The table below lists formation energy and mean nearest-neighbour distance for 11 crystals of three elements. All values were calculated at the PBEsol level with Quantum ESPRESSO.

```
crystal   structure  formation energy (eV/atom)  mean nearest-neighbour distance (Å)
In3As2N        Imm2                       −0.04                                 2.33
Mg4GaSb        R-3m                       −0.23                                 2.73
Ta2NbRu3     P4/mmm                       −0.27                                 2.68
Y3ZnTl2       P-3m1                       −0.42                                 3.12
AlGaSe3      Pmn2_1                       −0.55                                 2.37
Pd2SiGe      P2_1/m                       −0.56                                 2.45
RuSO         Pmn2_1                       −0.81                                 1.87
Na3InO2        Pmmm                       −0.93                                 2.25
Ti2MoN3        Immm                       −1.44                                 2.09
Hf2CO6           C2                       −2.59                                 1.62
ZrHfO4         Pban                       −3.55                                 2.07
```

The highest formation energy in the table belongs to In3As2N (−0.04 eV/atom), the lowest to ZrHfO4 (−3.55 eV/atom). In general, the formation energy is higher where the mean nearest-neighbour distance is larger. The relation is a tendency, not a rule.

The tendency does not hold for Y3ZnTl2 compared with In3As2N. With a larger mean nearest-neighbour distance (3.12 Å, against 2.33 Å for In3As2N), Y3ZnTl2 has a lower formation energy, −0.42 eV/atom against −0.04 eV/atom. A further exception is Ti2MoN3. Its mean nearest-neighbour distance is larger than that of RuSO (2.09 Å against 1.87 Å), yet its formation energy is lower (−1.44 eV/atom against −0.81 eV/atom). For the 4 crystals in the table that contain oxygen, the formation energy averages −1.97 eV/atom. The remaining crystals average −0.50 eV/atom.